The table lists 6 films that contain zirconium with their surface energy and mean nearest-neighbour distance. Every value comes from my PET-OMAD-S calculations in UPET 0.3.1.

```
crystal        crystal structure    film  surface energy (J/m²)  mean nearest-neighbour distance (Å)
ZrTiN2(11-20)               R-3m   6.3 Å                  2.870                               2.0322
ZrHfO4(100)                 Pmmn   5.4 Å                  1.836                               2.0588
ZrTi2O(100)                 Cmmm   4.7 Å                  1.666                               2.0870
ZrHfTiN3(010)               Imm2   8.9 Å                  1.362                               2.1381
Zr2Ir(101)                I4/mcm   6.4 Å                  1.845                               2.6643
ZrTe(11-20)              WC type  15.2 Å                  1.125                               2.8686
```

I get the largest mean nearest-neighbour distance for ZrTe(11-20) (2.8686 Å) and the smallest mean nearest-neighbour distance for ZrTiN2(11-20) (2.0322 Å). I see a general trend: a larger mean nearest-neighbour distance usually comes with a lower surface energy. An exception I noticed is Zr2Ir(101): its mean nearest-neighbour distance of 2.6643 Å is above the 2.0870 Å of ZrTi2O(100), but its surface energy, 1.845 J/m², is higher than the 1.666 J/m² I get for ZrTi2O(100). ZrTiN2(11-20) and ZrHfO4(100) have nearly the same mean nearest-neighbour distance (2.0322 Å and 2.0588 Å), but their surface energies differ clearly: 2.870 J/m² and 1.836 J/m².